The table below summarises the ionisation energy and energy above the bulk of 8 sheets that contain oxygen. All values were obtained from LDA calculations performed in CP2K 2026.2.

| crystal | form | ionisation energy (eV) | energy above the bulk (J/m²) |
|---|---|---|---|
| AlClO | 2 layers | 7.89 | 0.153 |
| Si2CO2 | 2 layers | 7.61 | 0.239 |
| LaBiS2O | single layer | 5.38 | 0.528 |
| CrBrO | 2 layers | 5.20 | 0.161 |
| PbO | single layer | 5.09 | 0.267 |
| SnPbO2 | single layer | 5.05 | 0.414 |
| Tl2O | 3 layers | 5.03 | 0.303 |
| MgH2O2 | 3 layers | 4.37 | 0.700 |

A higher ionisation energy is, for the most part, accompanied by a lower energy above the bulk. Comparing LaBiS2O with PbO illustrates a departure from the trend. With an ionisation energy of 5.38 eV against 5.09 eV, LaBiS2O might be expected to follow the pattern, yet its energy above the bulk of 0.528 J/m² is higher than the 0.267 J/m² found for PbO. The energy above the bulk is highest for MgH2O2, at 0.700 J/m², and lowest for AlClO, at 0.153 J/m².